This table holds Grüneisen parameter, linear thermal expansion coefficient at 300 K, entropy at 298 K and mean nearest-neighbour distance for 7 crystals that contain selenium. The values come from PBEsol calculations in Quantum ESPRESSO 7.5.

```
crystal,Grüneisen parameter at 300 K,linear thermal expansion at 300 K (×10⁻⁶/K),entropy at 298 K (J/(K·mol of atoms)),mean nearest-neighbour distance (Å)
Ba4Se3S (Pm-3m),1.5,14.07,44.2,3.2539
Ga2CdSe4 (I-4),0.6,8.61,38.0,2.4515
TiSiSe (P4/nmm),1.6,9.79,23.9,2.5700
ZnCdSe2 (P-4m2),0.6,5.76,39.7,2.4995
MgCdSeS (P3m1),0.4,3.88,34.9,2.5218
Ca4Se3S (Pm-3m),1.5,14.78,33.3,2.9039
Pb4TeSe3 (Pm-3m),2.8,24.52,53.0,3.0958
```

As a rule, a larger mean nearest-neighbour distance goes with a larger linear thermal expansion coefficient at 300 K in this table. MgCdSeS runs against this: its mean nearest-neighbour distance is larger than that of Ga2CdSe4 (2.5218 Å against 2.4515 Å), but its linear thermal expansion coefficient at 300 K is smaller (3.88 ×10⁻⁶/K against 8.61 ×10⁻⁶/K). The mean nearest-neighbour distance is largest for Ba4Se3S (3.2539 Å) and smallest for Ga2CdSe4 (2.4515 Å).